Below are change in volume per atom, density of states near the Fermi level and distance to the site's neighbours of 9 point defects in crystals that contain oxygen, calculated with LDA using SIESTA.

| crystal | crystal structure | defect | change in volume (%) | DOS within 0.4 eV of the Fermi level (states/eV per atom) | mean distance to neighbours (Å) |
|---|---|---|---|---|---|
| AlAgSb4O12 | P2/m | 12.5% Sn | -1.04 | 0.135 | 2.08 |
| ZrTaPb2O6 | P4/mmm | 16.7% N | -0.04 | 0.003 | 2.06 |
| SnO | P4/nmm | 5% Tl | 0.16 | 0.088 | 2.50 |
| Nb3S2O2 | Pm | 12.5% P | 0.59 | 0.398 | 2.43 |
| Sr2ZrRuO6 | I4/m | 8.33% F | 0.95 | 0.361 | 2.14 |
| RuWO5 | Amm2 | 10% F | 1.40 | 0.217 | 2.11 |
| Ru3WO8 | R-3 | 12.5% F | 1.77 | 0.549 | 2.08 |
| Ir3RuO8 | Cmmm | 12.5% F | 2.06 | 0.443 | 2.06 |
| BaFe2PbO6 | P4/mmm | 16.7% F | 3.17 | 0.297 | 2.15 |

BaFe2PbO6 with 16.7% F has the largest change in volume per atom (3.17 %), AlAgSb4O12 with 12.5% Sn the smallest (-1.04 %). The change in volume per atom and the density of states near the Fermi level tend to move together: larger change in volume per atom, higher density of states near the Fermi level. Compare RuWO5 with 10% F and Nb3S2O2 with 12.5% P: the change in volume per atom of RuWO5 with 10% F is larger (1.40 % against 0.59 %), while its density of states near the Fermi level is lower (0.217 states/eV per atom against 0.398 states/eV per atom). Another exception is BaFe2PbO6 with 16.7% F against Ru3WO8 with 12.5% F. The change in volume per atom of BaFe2PbO6 with 16.7% F is larger, 3.17 % against 1.77 %, but its density of states near the Fermi level of 0.297 states/eV per atom is lower than the 0.549 states/eV per atom of Ru3WO8 with 12.5% F.